For 16 point defects in crystals that contain antimony, maximum gap near the Fermi level and outward shift of the neighbours were computed at the PBE level using VASP 6.6.1 and are summarized in the table.

| crystal | crystal structure | defect | max. gap near the Fermi level (eV) | mean outward shift of neighbours (Å) |
|---|---|---|---|---|
| KSbP2S7 | C2 | S vacancy (site 1 of 4), cell of 32 atoms | 2.313 | -0.43 |
| Al4SbAsP2 | P-42m | As vacancy, cell of 31 atoms | 0.408 | -0.26 |
| GaInSbAs | R3m | As vacancy, cell of 27 atoms | 0.346 | -0.23 |
| InBi2SbTe6 | – | Sb-on-Te antisite (next to 2 Bi and 1 Sb), sheet, cell of 20 atoms | 0.646 | -0.20 |
| Al3InSb4 | P-43m | Al-on-In antisite, cell of 32 atoms | 0.809 | -0.12 |
| InSb | zinc blende | Sb vacancy, cell of 31 atoms | 0.214 | -0.10 |
| BiSbTe3 | – | Sb-on-Bi antisite, sheet, cell of 35 atoms | 0.704 | -0.06 |
| BiSbTe2Se | – | Sb vacancy (next to 1 Se and 5 Te), sheet, cell of 19 atoms | 0.545 | -0.03 |
| Na2NbSbO6 | R3 | Sb-on-Nb antisite, cell of 40 atoms | 2.747 | 0.02 |
| Sb2Se3 | – | Sb vacancy (6-fold site), sheet, cell of 29 atoms | 0.950 | 0.04 |
| In2SbAs | P-4m2 | As vacancy, cell of 31 atoms | 0.233 | 0.05 |
| Al3SbAsP | P3m1 | As-on-P antisite, cell of 24 atoms | 0.507 | 0.06 |
| Al2In3Sb4As | Cm | Sb-on-In antisite (site 3 of 3), cell of 30 atoms | 0.295 | 0.12 |
| ScAlSb2 | R3m | Sc-on-Al antisite, cell of 28 atoms | 0.969 | 0.14 |
| LiTi2SbS6 | R3 | Li-on-Ti antisite (site 2 of 2), cell of 30 atoms | 0.369 | 0.15 |
| GeSb2Te4 | – | Sb-on-Ge antisite, sheet, cell of 28 atoms | 0.459 | 0.15 |

Among the listed crystals, maximum gap near the Fermi level is largest for the Sb-on-Nb antisite in Na2NbSbO6 (2.747 eV) and smallest for the Sb vacancy in InSb (0.214 eV). No clear relation between outward shift of the neighbours and maximum gap near the Fermi level is apparent in this set.